The following table gives the outward shift of the neighbours and maximum shift of a host atom of 7 point defects in crystals that contain selenium. The values are results of PET-OMat-S calculations carried out in UPET 0.3.1.

| crystal | crystal structure | defect | mean outward shift of neighbours (Å) | max. shift of a host atom (Å) |
|---|---|---|---|---|
| Zn2Cd2SeS3 | R3m | S-on-Se antisite, cell of 32 atoms | -0.079 | 0.082 |
| Zn6Se5S | P3m1 | Zn vacancy (site 3 of 6), cell of 47 atoms | -0.070 | 0.110 |
| Zn2SeS | P-4m2 | Se vacancy, +3% biaxial strain in the (001) plane, cell of 31 atoms | -0.139 | 0.740 |
| Zn3BeSeS3 | R3m | Zn-on-Be antisite, cell of 32 atoms | 0.147 | 0.173 |
| Mg2SnPbSe4 | Pmm2 | Sn-on-Mg antisite (site 1 of 2), cell of 32 atoms | 0.129 | 0.183 |
| Pt3Te4Se2 | Cm | Pt vacancy (next to 1 Se and 5 Te), cell of 26 atoms | 0.076 | 0.281 |
| WSe2 | – | Se vacancy, sheet, cell of 35 atoms | -0.022 | 0.111 |

No clear relation between the outward shift of the neighbours and the maximum shift of a host atom appears in this table. The largest maximum shift of a host atom belongs to the Se vacancy in Zn2SeS (0.740 Å) and the smallest to the S-on-Se antisite in Zn2Cd2SeS3 (0.082 Å).